Computed formation energy, density and volume per atom for crystals of space group Cm

All entries are calculated values: the formation energy, density and volume per atom of 12 crystals of space group Cm, computed with PBE using CP2K 2026.2.

| crystal | formation energy (eV/atom) | density (g/cm³) | volume per atom (Å³) |
|---|---|---|---|
| Ag2As2Se3S3 | −0.015 | 4.4 | 26.6 |
| ZrHf2TiN4 | −1.857 | 10.2 | 11.3 |
| TiSnSe2S2 | −0.721 | 4.4 | 24.6 |
| ScAlO3 | −3.143 | 3.5 | 11.4 |
| AlGaInSb2As | −0.189 | 4.9 | 30.1 |
| Hf3Si4Ge7 | 0.023 | 7.0 | 19.5 |
| AlGa3AsN3 | −0.364 | 5.2 | 14.1 |
| Sc2InBN4 | −0.824 | 3.9 | 14.4 |
| ZrCu | −0.146 | 7.3 | 17.7 |
| ScGaO3 | −2.601 | 4.4 | 12.2 |
| Ga5In2As7 | −0.309 | 5.1 | 25.5 |
| Al2GaIn2SbAs4 | −0.307 | 4.7 | 27.4 |

A larger volume per atom is, for most entries, accompanied by a higher formation energy. Al2GaIn2SbAs4 and Hf3Si4Ge7 run counter to this tendency. With 27.4 Å³, Al2GaIn2SbAs4 has a larger volume per atom than Hf3Si4Ge7 with 19.5 Å³, but a lower formation energy: −0.307 eV/atom compared with 0.023 eV/atom. The mean formation energy is −2.189 eV/atom for the 3 crystals that contain scandium and −0.432 eV/atom for all other crystals in the table.